# Longitudinal speed of sound and estimated Vickers hardness, crystals that contain tin

For 18 crystals that contain tin, longitudinal speed of sound and estimated Vickers hardness as calculated with PBEsol using the unnamed plane-wave code.

| crystal | structure | longitudinal speed of sound (km/s) | estimated Vickers hardness (GPa) |
|---|---|---|---|
| Ge3Sn3N8 | Imm2 | 7.07 | 17.5 |
| Ge11Sn | P3m1 | 4.71 | 6.2 |
| Ge2SnN4 | R3m | 7.37 | 18.9 |
| Si2Ge3Sn | Imm2 | 5.35 | 7.1 |
| Si5Ge6Sn | C2 | 5.78 | 7.8 |
| SiGe2Sn | Pmm2 | 4.90 | 6.1 |
| Si3Ge2SnN8 | Pm | 7.50 | 11.6 |
| Si4GeSn2C5 | Cm | 7.50 | 14.0 |
| GeSn | wurtzite | 4.14 | 4.8 |
| Si3Sn | Fmm2 | 5.82 | 5.3 |
| Si3Ge2SnC2 | P3m1 | 6.39 | 9.3 |
| Si5Ge7Sn2 | Imm2 | 5.38 | 7.0 |
| SiSn | zinc blende | 4.98 | 5.8 |
| SiGe6Sn5 | P31m | 4.33 | 5.1 |
| GeSn2C | P6_3mc | 4.32 | 4.8 |
| Si5Sn | P3m1 | 6.58 | 6.9 |
| SiSn5 | P-3m1 | 3.77 | 3.5 |
| SiGe3Sn2N8 | Pm | 6.10 | 8.9 |

Estimated Vickers hardness ranges from 3.5 GPa for SiSn5 to 18.9 GPa for Ge2SnN4. Where estimated Vickers hardness is higher, longitudinal speed of sound is mostly higher as well.

For Ge11Sn the estimated Vickers hardness is higher than for Si3Sn (6.2 GPa, 5.3 GPa), but the longitudinal speed of sound is lower (4.71 km/s, 5.82 km/s). For the 4 crystals that contain nitrogen, the mean estimated Vickers hardness is 14.2 GPa, compared with 6.7 GPa for the rest.